# Computed work function, maximum atomic spin moment and density of states near the Fermi level in single layers

The work function, maximum atomic spin moment and density of states near the Fermi level shown below were computed for 10 single layers using r2SCAN in VASP. Structural relaxation had been carried out beforehand with PBEsol, and these structures were used without change.

```
crystal,work function (eV),max. spin moment of an atom (μB),DOS within 0.2 eV of the Fermi level (states/eV per atom)
TaCrTe4,4.61,3.0,0.2
MnFeP2Se6,5.06,4.3,0.5
FeBr2,5.15,3.6,0.8
TaCrSe4,5.22,2.9,0.2
MnFeP2S6,5.33,4.3,0.4
CrTe2,5.43,3.0,0.4
Mo3Se2S4,5.45,1.1,0.2
TaCrS4,5.87,2.8,0.2
VSnSe2S2,5.88,1.2,0.3
MnFeP2O6,5.89,4.5,0.5
```

Knowing the maximum atomic spin moment of a crystal in this set says little about its work function. Among these crystals, MnFeP2O6 has the largest work function, at 5.89 eV, while TaCrTe4 has the smallest, at 4.61 eV. The 4 crystals that contain sulfur have a mean work function of 5.63 eV, compared with 5.23 eV for the rest.